**Table of Fermi velocity and maximum atomic spin moment for crystals that contain nickel**

This table gives the Fermi velocity and maximum atomic spin moment of 9 crystals that contain nickel, as obtained from WC calculations carried out in FLEUR. The crystal structures used here had been relaxed beforehand with PBE.

| crystal | structure | mean Fermi velocity (×10⁵ m/s) | max. spin moment of an atom (μB) |
|---|---|---|---|
| Fe2Ni | CdI2 type | 2.945 | 2.527 |
| CoNiCu | Fmm2 | 2.599 | 1.749 |
| NiPdPt2 | Pmmm | 2.672 | 0.809 |
| TiAl2Ni | I4/mmm | 2.202 | 0.562 |
| MnNi2Sb | Heusler | 4.316 | 3.597 |
| MnNi | P4/mmm | 3.563 | 3.483 |
| NiPd | CsCl type | 2.689 | 0.800 |
| Ni2PdPt | I4/mmm | 2.596 | 0.780 |
| TiCoNiCu | P4mm | 2.368 | 0.503 |

At the two ends of the range in maximum atomic spin moment are MnNi2Sb, with 3.597 μB, and TiCoNiCu, with 0.503 μB. Looking down the table, one sees that the Fermi velocity mostly follows the maximum atomic spin moment: crystals with a larger maximum atomic spin moment usually have a higher Fermi velocity.

The trend does not hold for CoNiCu and NiPd. Although CoNiCu has the larger maximum atomic spin moment of the two (1.749 μB against 0.800 μB), its Fermi velocity is lower than that of NiPd (2.599 ×10⁵ m/s against 2.689 ×10⁵ m/s). Averaged over the 3 crystals that contain palladium, the maximum atomic spin moment is 0.796 μB. For the others, the mean is 2.070 μB.